What follows is a table of 11 crystals that contain tin together with their Young's modulus, elastic constant C11 and volume per atom. The values are not measured but calculated, using SevenNet-0 as implemented in SevenNet 0.13.0.

| crystal | Young's modulus (GPa) | C11 (GPa) | volume per atom (Å³) |
|---|---|---|---|
| BaTi2SnO6 (Fm-3m) | 226.9 | 270.5 | 12.73 |
| SrHf2SnO6 (P4/mmm) | 215.6 | 327.3 | 14.22 |
| SnO2 (fluorite) | 159.6 | 435.6 | 11.36 |
| ZnSnO3 (R32) | 111.5 | 235.0 | 11.90 |
| Co3Sn2Te2 (R-3m) | 105.0 | 167.6 | 18.73 |
| Si14GeSn (R3) | 55.6 | 89.2 | 19.60 |
| Si2Ge3Sn (I-4m2) | 51.1 | 83.5 | 24.10 |
| Ba6SnPbO2 (Fm-3m) | 42.2 | 61.2 | 33.99 |
| Mg2Sn (antifluorite) | 39.8 | 53.4 | 26.38 |
| TiSn3Se8 (R-3m) | 29.2 | 43.7 | 26.89 |
| KTlSnF6 (P3m1) | 23.7 | 41.8 | 17.46 |

Of the crystals listed, BaTi2SnO6 has the highest Young's modulus, 226.9 GPa, and KTlSnF6 the lowest, at 23.7 GPa. Comparing the elastic constant C11 with the Young's modulus, one finds that the two mostly rise together, a higher elastic constant C11 going with a higher Young's modulus in most of the table. A departure from this tendency is seen for SnO2 and BaTi2SnO6. Of the two, SnO2 has the higher elastic constant C11, 435.6 GPa compared with 270.5 GPa, whereas its Young's modulus, 159.6 GPa, is lower than the 226.9 GPa of BaTi2SnO6.

It should be kept in mind that such calculations say nothing about whether every one of these crystals can be made. Some exist only on paper.